Calculated values of maximum zone-centre phonon frequency without LO shift, minimum optical phonon frequency and Fermi velocity across crystals of space group P3m1

For 9 crystals of space group P3m1, we report the maximum zone-centre phonon frequency without LO shift, minimum optical phonon frequency and Fermi velocity as obtained from calculations with r2SCAN, run in the unnamed code. The mean atomic mass is included for reference and comes from the formula, not from the calculations.

| crystal | max. phonon at Γ, no LO shift (cm⁻¹) | min. optical phonon at Γ (cm⁻¹) | mean Fermi velocity (×10⁵ m/s) | mean atomic mass (u) |
|---|---|---|---|---|
| Al2CuRh | 377 | 92 | 5.916 | 55.1 |
| TiWC | 677 | 180 | 2.333 | 81.2 |
| TaNbC | 635 | 144 | 4.095 | 95.3 |
| ZrWC | 615 | 134 | 2.204 | 95.7 |
| HfWN2 | 679 | 84 | 2.134 | 97.6 |
| TiAgIrRu | 219 | −83 | 2.508 | 112.3 |
| NiIrRu2 | 268 | 107 | 4.125 | 113.3 |
| HfWC | 644 | 117 | 2.391 | 124.8 |
| InAgAuSb | 167 | 65 | 9.574 | 135.4 |

The maximum zone-centre phonon frequencies without LO shift and Fermi velocities in the table broadly move in opposite directions, so that a crystal with a higher maximum zone-centre phonon frequency without LO shift usually has a lower Fermi velocity. An example that runs the other way is Al2CuRh, whose maximum zone-centre phonon frequency without LO shift of 377 cm⁻¹ is higher than the 219 cm⁻¹ of TiAgIrRu, while its Fermi velocity, 5.916 ×10⁵ m/s, is higher than the 2.508 ×10⁵ m/s found for TiAgIrRu.

The crystals HfWC and ZrWC likewise depart from the tendency. Although HfWC has the higher maximum zone-centre phonon frequency without LO shift of the two, 644 cm⁻¹ against 615 cm⁻¹ for ZrWC, it shows the higher Fermi velocity, 2.391 ×10⁵ m/s against 2.204 ×10⁵ m/s. Of all entries, InAgAuSb has the highest Fermi velocity, at 9.574 ×10⁵ m/s, while HfWN2 has the lowest Fermi velocity, at 2.134 ×10⁵ m/s. For the 4 crystals that contain tungsten, the mean Fermi velocity comes to 2.266 ×10⁵ m/s, against 5.244 ×10⁵ m/s for the other entries. The Fermi velocity follows no single direction through the series TiWC 2.333 ×10⁵ m/s, ZrWC 2.204 ×10⁵ m/s, HfWC 2.391 ×10⁵ m/s, in which only one element changes, going down its group. Readers of the phonon tables should take any negative frequency to mean an imaginary frequency, and a structure that shows one is not stable in the form in which it was computed.